For 6 crystals that contain selenium, the cohesive energy, effective hole mass, volume per atom and density given here were computed with r2SCAN, using VASP.

| crystal | structure | cohesive energy (eV/atom) | hole mass (mₑ) | volume per atom (Å³) | density (g/cm³) |
|---|---|---|---|---|---|
| SeO3 | R-3c | 2.93 | 2.2 | 9.546 | 5.521 |
| SnSe2 | I-42d | 3.14 | 0.5 | 32.425 | 4.723 |
| MgCdSeS | Pmm2 | 3.23 | 0.5 | 25.666 | 4.007 |
| SnSeS | I2_12_12_1 | 3.29 | 0.6 | 30.739 | 4.137 |
| MgSe | rock salt | 3.59 | 0.4 | 20.388 | 4.206 |
| MgSe | wurtzite | 3.60 | 0.6 | 26.189 | 3.274 |

At 3.60 eV/atom, the cohesive energy of MgSe (wurtzite) is the highest listed, whereas that of SeO3, at 2.93 eV/atom, is the lowest. On the whole, the cohesive energy runs against the density. Where the density is higher, the cohesive energy is usually lower. Compare MgSe (rock salt) with MgCdSeS. The former has the higher density, 4.206 g/cm³ against 4.007 g/cm³, but its cohesive energy is higher, 3.59 eV/atom against 3.23 eV/atom. Taking only the 3 crystals that contain magnesium, the cohesive energy averages 3.47 eV/atom, whereas the others average 3.12 eV/atom.